The following table covers 6 crystals that contain gallium. It shows their calculated Fermi velocity, density of states near the Fermi level and net spin moment per atom, obtained with PBEsol in CP2K.

| crystal | mean Fermi velocity (×10⁵ m/s) | DOS within 0.2 eV of the Fermi level (states/eV per atom) | net moment per atom (μB) |
|---|---|---|---|
| GaNi3 (Cu3Au type) | 2.32 | 0.9 | 0.17 |
| GaFe (CsCl type) | 2.71 | 1.2 | 0.36 |
| GaFe3 (Cu3Au type) | 2.83 | 0.4 | 1.75 |
| Mn3Ga (I4/mmm) | 3.04 | 0.8 | 0.42 |
| GaCoSn (I4mm) | 4.27 | 0.7 | 0.19 |
| MnGaNiPt (F-43m) | 4.85 | 0.6 | 1.05 |

The net spin moment per atom is largest for GaFe3 (1.75 μB) and smallest for GaNi3 (0.17 μB). The density of states near the Fermi level and the net spin moment per atom tend to move in opposite directions. A crystal with a higher density of states near the Fermi level usually has a smaller net spin moment per atom. Not every pair fits. Compare GaFe (density of states near the Fermi level 1.2 states/eV per atom, net spin moment per atom 0.36 μB) with GaNi3 (density of states near the Fermi level 0.9 states/eV per atom, net spin moment per atom 0.17 μB). The density of states near the Fermi level is higher for GaFe, and yet the net spin moment per atom is larger.